A table of volume per atom and density for crystals of four elements

This table collects calculated volume per atom and density for 19 crystals of four elements, obtained with Stillinger-Weber in LAMMPS. The column for mean atomic mass follows from the formula of each crystal and does not depend on the calculations.

| crystal | structure | volume per atom (Å³) | mean atomic mass (u) | density (g/cm³) |
|---|---|---|---|---|
| Zn5TeSe2S2 | Imm2 | 22.83 | 67.66 | 4.920 |
| Zn2CdTeS2 | P3m1 | 24.12 | 72.48 | 4.989 |
| ZnCdSeS | P3m1 | 23.60 | 72.21 | 5.081 |
| Zn2CdSe2S | Imm2 | 23.41 | 72.20 | 5.121 |
| Zn5Te2Se2S | R3m | 24.58 | 77.21 | 5.215 |
| Zn2CdHgS4 | P1 | 22.26 | 71.50 | 5.335 |
| Zn6Te4SeS | P-4m2 | 25.98 | 84.48 | 5.399 |
| ZnCd4Se4S | Cm | 26.00 | 86.30 | 5.512 |
| Zn3CdTe2Se2 | Pm | 26.76 | 90.21 | 5.597 |
| ZnCd3Te2Se2 | Cmm2 | 29.33 | 101.97 | 5.773 |
| Cd8Te6SeS | Cm | 31.91 | 110.99 | 5.777 |
| Cd3HgSeS3 | P3m1 | 25.59 | 89.12 | 5.783 |
| Zn3HgTe3S | P3m1 | 27.10 | 101.45 | 6.216 |
| ZnCd3HgTe5 | Cm | 32.72 | 124.12 | 6.299 |
| Zn3Hg2Se4S | R3m | 24.26 | 94.53 | 6.471 |
| Cd3Hg2Te4Se | I-4m2 | 32.55 | 132.78 | 6.775 |
| Cd3Hg3Te4S2 | Pm | 30.62 | 126.13 | 6.841 |
| Cd3Hg3Te4Se2 | P3m1 | 31.67 | 133.95 | 7.022 |
| ZnHg2Te2S | Imm2 | 28.56 | 125.64 | 7.305 |

The volume per atom ranges from 22.26 Å³ for Zn2CdHgS4 to 32.72 Å³ for ZnCd3HgTe5. As a tendency, the volume per atom increases with the mean atomic mass, so crystals with a higher mean atomic mass mostly show a larger volume per atom.

An exception is Zn3Hg2Se4S, whose mean atomic mass of 94.53 u is higher than that of Zn6Te4SeS (84.48 u), while its volume per atom, 24.26 Å³, is smaller than that of Zn6Te4SeS, 25.98 Å³. The tendency also fails for Cd3Hg3Te4Se2 and ZnCd3HgTe5. Although Cd3Hg3Te4Se2 has the higher mean atomic mass, 133.95 u against 124.12 u for ZnCd3HgTe5, its volume per atom of 31.67 Å³ is smaller than that of ZnCd3HgTe5, which is 32.72 Å³. Taking the 14 crystals that contain sulfur separately, their mean volume per atom is 25.77 Å³, compared with 30.61 Å³ for the remaining crystals. Whether all of these crystals can be made is not shown by the calculations, and some exist only on paper.